## Comparing crystals that contain oxygen by density and elastic constant C13

For 7 crystals that contain oxygen, we calculated the density and elastic constant C13 with PET-OMat-S, using UPET, and gathered the results in the table.

| crystal | structure | density (g/cm³) | C13 (GPa) |
|---|---|---|---|
| HfTaO4 | P-42_1m | 9.471 | 174 |
| Ta3GeS4O | P-6m2 | 7.308 | 45 |
| Sr2VIrO6 | I4/m | 7.024 | 137 |
| Mg4CdCoO6 | P-3m1 | 4.884 | 74 |
| CrP2O6 | P-31m | 4.121 | 77 |
| Na2CoGeO4 | P-3m1 | 3.898 | 22 |
| Na6MnO4 | P6_3mc | 2.734 | 33 |

The density generally follows the elastic constant C13. Crystals with a higher elastic constant C13 mostly show a higher density, even if not all of them do. CrP2O6 and Ta3GeS4O go against this trend. CrP2O6 has the higher elastic constant C13 (77 GPa against 45 GPa), yet its density is lower, at 4.121 g/cm³ against 7.308 g/cm³. HfTaO4 has the highest elastic constant C13 in the table, at 174 GPa, and Na2CoGeO4 the lowest, at 22 GPa.